Calculated volume per atom, minimum optical phonon frequency and Young's modulus of crystals of space group Cm that contain tin

The table below lists the volume per atom, minimum optical phonon frequency and Young's modulus of 8 crystals of space group Cm that contain tin, all of which were calculated with SevenNet-0 in SevenNet.

| crystal | volume per atom (Å³) | min. optical phonon at Γ (cm⁻¹) | Young's modulus (GPa) |
|---|---|---|---|
| MgSn4Se2S3 | 25.1 | 24 | 48.66 |
| Si5Sn7 | 28.8 | 25 | 36.71 |
| NaSn2HO5 | 13.7 | 37 | 61.63 |
| Si3GeSn6 | 29.6 | 39 | 41.42 |
| Si5Ge3SnC3 | 15.8 | 57 | 97.24 |
| Ni3Sn3Bi | 19.0 | 61 | 53.72 |
| Si4Ge5Sn | 23.1 | 61 | 64.28 |
| InNi3Sn3 | 18.3 | 65 | 58.95 |

On the whole, the volume per atom is smaller where the Young's modulus is higher, even if not every pair of crystals follows this pattern. An exception to the trend appears when Si4Ge5Sn is compared with InNi3Sn3. The Young's modulus of Si4Ge5Sn, 64.28 GPa, is higher than that of InNi3Sn3, 58.95 GPa, and still its volume per atom is larger, 23.1 Å³ against 18.3 Å³. The 3 crystals that contain germanium have a mean Young's modulus of 67.65 GPa, while the remaining crystals average 51.93 GPa.